Computed shear modulus, transverse speed of sound and formation energy of crystals of space group P-6m2

Tabulated are calculated shear modulus, transverse speed of sound and formation energy (PET-OMAD-S, UPET 0.3.1) for 12 crystals of space group P-6m2.

| crystal | shear modulus (GPa) | transverse speed of sound (km/s) | formation energy (eV/atom) |
|---|---|---|---|
| SiC | 135.73 | 6.653 | -0.10 |
| NbAlC2 | 99.48 | 4.221 | 0.15 |
| LiMg7 | 19.29 | 3.393 | -0.02 |
| HfTaC2 | 155.88 | 3.356 | -0.73 |
| Ru6WMo | 140.27 | 3.261 | -0.08 |
| MgTiIn2N4 | 50.28 | 2.988 | -0.49 |
| Li7Mg | 3.61 | 2.193 | -0.01 |
| Na3Li3Sb2 | 12.13 | 2.068 | -0.48 |
| Sn2SbI | 16.02 | 1.611 | -0.20 |
| InAu2Sn | 22.22 | 1.372 | -0.22 |
| Sn2SbCl | 10.25 | 1.357 | -0.30 |
| Sn2SbBr | 10.02 | 1.302 | -0.27 |

SiC has the highest transverse speed of sound (6.653 km/s), Sn2SbBr the lowest (1.302 km/s). A higher shear modulus tends to go with a higher transverse speed of sound. Compared with Li7Mg, InAu2Sn has a higher shear modulus, 22.22 GPa against 3.61 GPa, but a lower transverse speed of sound, 1.372 km/s against 2.193 km/s. Likewise, the higher shear modulus of HfTaC2 relative to SiC (155.88 GPa vs. 135.73 GPa) coincides with a lower transverse speed of sound (3.356 km/s vs. 6.653 km/s).